## Young's modulus and mean nearest-neighbour distance of crystals that contain tellurium, calculated values

The table lists the Young's modulus and mean nearest-neighbour distance of 13 crystals that contain tellurium, calculated with PBE+D3(BJ) in the unnamed plane-wave code. Not all of the crystals considered here are necessarily obtainable, as calculations of this kind cannot show this. Some exist only as computed structures.

| crystal | structure | Young's modulus (GPa) | mean nearest-neighbour distance (Å) |
|---|---|---|---|
| Al2GaIn9Te3Se9 | P31m | 35 | 2.66 |
| In6Te2Se3S | Cm | 35 | 2.66 |
| In6Te2SeS3 | Cm | 35 | 2.64 |
| In4TeSe2S | P3m1 | 37 | 2.68 |
| InBi2SbTe4S2 | Pm | 46 | 2.88 |
| Bi2Te2O | R-3m | 49 | 2.82 |
| Bi4Te5Se | R3m | 58 | 3.06 |
| BiSbTe3 | P2/m | 59 | 3.05 |
| Bi4TeSe5 | R3m | 61 | 2.94 |
| Ni2TeSe | P4mm | 79 | 2.40 |
| ReTeS | P6_3mc | 85 | 2.50 |
| WMoTe4 | Cm | 86 | 2.72 |
| Mo4Te3Se4S | P3m1 | 96 | 2.56 |

The Young's modulus and the mean nearest-neighbour distance of these crystals do not appear to be related in any systematic way. The mean nearest-neighbour distance ranges from 2.40 Å for Ni2TeSe to 3.06 Å for Bi4Te5Se.